This section reports calculated effective hole mass and mean nearest-neighbour distance for 8 sheets that contain molybdenum. All values were obtained with PBE+D3(BJ) as implemented in VASP.

```
crystal           form  hole mass (mₑ)  mean nearest-neighbour distance (Å)
Mo2TeS3       2 layers           1.956                               2.4505
W3MoTeS7      2 layers           1.203                               2.4276
WMo3S8        2 layers           0.962                               2.4010
WMoSe4        4 layers           0.865                               2.5320
MoTeSe        4 layers           0.743                               2.5977
MoS2          4 layers           0.704                               2.3995
WMoTeSe3  single layer           0.595                               2.5629
W2MoS6    single layer           0.478                               2.4059
```

For the crystals listed, the effective hole mass gives no reliable indication of the mean nearest-neighbour distance. Of the crystals in the table, Mo2TeS3 has the largest effective hole mass at 1.956 mₑ, and W2MoS6 the smallest at 0.478 mₑ.